We calculated the net spin moments per atom of 11 crystals that contain iron using RPBE as implemented in Quantum ESPRESSO 7.5, and the results are collected in the following table. The crystal structures used in these calculations had previously been relaxed at the PBE level. The mean atomic mass requires no calculation, as it is fixed by the chemical formula. Calculations of this kind do not show whether all of these crystals can be made, and some of them exist only on paper.

| crystal | structure | net moment per atom (μB) | mean atomic mass (u) |
|---|---|---|---|
| K2MgFeF6 | C2/m | 0.40 | 27.23 |
| AlFeBi2O6 | Amm2 | 0.50 | 59.68 |
| AlFeBi2O6 | R3 | 0.50 | 59.68 |
| FeSe | rock salt | 1.65 | 67.41 |
| MnFe3CoPd3 | Pmm2 | 1.90 | 75.08 |
| FeSe | NiAs type | 1.23 | 67.41 |
| ScFeBi2O6 | Cm | 0.50 | 61.48 |
| LaFeSO2 | P4/mmm | 0.66 | 51.76 |
| FeRuBi2O6 | Cm | 0.58 | 67.09 |
| FeSe | wurtzite | 1.82 | 67.41 |
| FeNi2 | Cmmm | 1.37 | 57.74 |

In general, a higher mean atomic mass goes along with a larger net spin moment per atom in this set. This trend does not hold for every pair, however. Of ScFeBi2O6 and LaFeSO2, ScFeBi2O6 has the higher mean atomic mass (61.48 u against 51.76 u), yet its net spin moment per atom (0.50 μB) is smaller than that of LaFeSO2 (0.66 μB). Another case of this kind is FeRuBi2O6, whose mean atomic mass of 67.09 u exceeds the 57.74 u of FeNi2, yet whose net spin moment per atom of 0.58 μB is smaller than the corresponding 1.37 μB.